Below are 17 crystals of four elements with their maximum zone-centre phonon frequency without LO shift, formation energy and minimum optical phonon frequency. All values were calculated with BEEF-vdW using VASP 6.6.1.

| crystal | max. phonon at Γ, no LO shift (cm⁻¹) | formation energy (eV/atom) | min. optical phonon at Γ (cm⁻¹) |
|---|---|---|---|
| AlGaIn2Sb4 (P-4m2) | 298.30 | -0.12 | 41.3 |
| TiNbAlW (P4mm) | 306.00 | -0.22 | 151.6 |
| TiTaAlW (P4mm) | 306.94 | -0.22 | 128.7 |
| TiAlWMo (P4mm) | 319.89 | -0.19 | 173.8 |
| AlGaIn2As4 (P-4m2) | 340.03 | -0.29 | 46.6 |
| Mg2AlAgSe4 (I-42m) | 341.36 | -0.96 | 43.9 |
| AlGaIn2Se4 (I-42m) | 351.88 | -0.62 | -26.9 |
| Al4Co2AgRu (I4/mmm) | 360.32 | -0.45 | 118.8 |
| AlGaIn2P4 (P-4m2) | 416.85 | -0.36 | 61.7 |
| AlGaIn2S4 (I-42m) | 435.96 | -0.76 | -49.2 |
| MgBePb2As4 (I-4) | 467.91 | -0.06 | 48.9 |
| Mg2Al2Te2S3 (P-3m1) | 547.06 | -1.04 | 27.9 |
| Sr2Sb2S3O2 (C2/m) | 613.00 | -1.64 | -80.4 |
| ZnBeGe2N4 (I-4) | 720.00 | -0.33 | 192.4 |
| ScTaSn2O6 (Fm-3m) | 826.48 | -2.32 | -168.0 |
| Ca2NbAlO6 (Fm-3m) | 859.45 | -3.04 | -186.0 |
| Ca2ScTaO6 (Fm-3m) | 877.20 | -3.17 | -216.0 |

Crystals with a higher maximum zone-centre phonon frequency without LO shift tend to have a lower formation energy. MgBePb2As4 doesn't follow this tendency: its maximum zone-centre phonon frequency without LO shift is higher than that of AlGaIn2As4 (467.91 cm⁻¹ against 340.03 cm⁻¹), yet its formation energy is higher (-0.06 eV/atom against -0.29 eV/atom). The same happens with ZnBeGe2N4 and Mg2AlAgSe4: ZnBeGe2N4 has the higher maximum zone-centre phonon frequency without LO shift, 720.00 cm⁻¹ versus 341.36 cm⁻¹, while its formation energy is higher, -0.33 eV/atom versus -0.96 eV/atom. Ca2ScTaO6 comes out on top for maximum zone-centre phonon frequency without LO shift with 877.20 cm⁻¹, while AlGaIn2Sb4 sits at the bottom with 298.30 cm⁻¹.

A negative frequency in this table stands for an imaginary one, so the structure is not stable in this form.